# The formation energy, volume per atom and density of crystals of space group P2_1 that contain oxygen

Calculations with SevenNet-l3i5+D3(BJ) in SevenNet give the formation energy, volume per atom and density of 6 crystals of space group P2_1 that contain oxygen, collected in the table.

| crystal | formation energy (eV/atom) | volume per atom (Å³) | density (g/cm³) |
|---|---|---|---|
| ZrHfO4 | -3.516 | 11.72 | 7.9 |
| HfTiO4 | -3.286 | 10.20 | 7.9 |
| ZrTiO4 | -3.198 | 10.77 | 5.2 |
| SiGeO4 | -2.193 | 15.21 | 3.0 |
| BaSrSn2O4 | -2.093 | 18.66 | 5.9 |
| H6C8O | -0.091 | 9.79 | 1.3 |

Crystals with a higher formation energy tend to have a lower density. The trend does not hold for BaSrSn2O4 and ZrTiO4. Although the formation energy of BaSrSn2O4 is higher (-2.093 eV/atom versus -3.198 eV/atom), its density, 5.9 g/cm³, is higher than that of ZrTiO4, 5.2 g/cm³. H6C8O has the highest formation energy in the table at -0.091 eV/atom, while ZrHfO4 has the lowest at -3.516 eV/atom.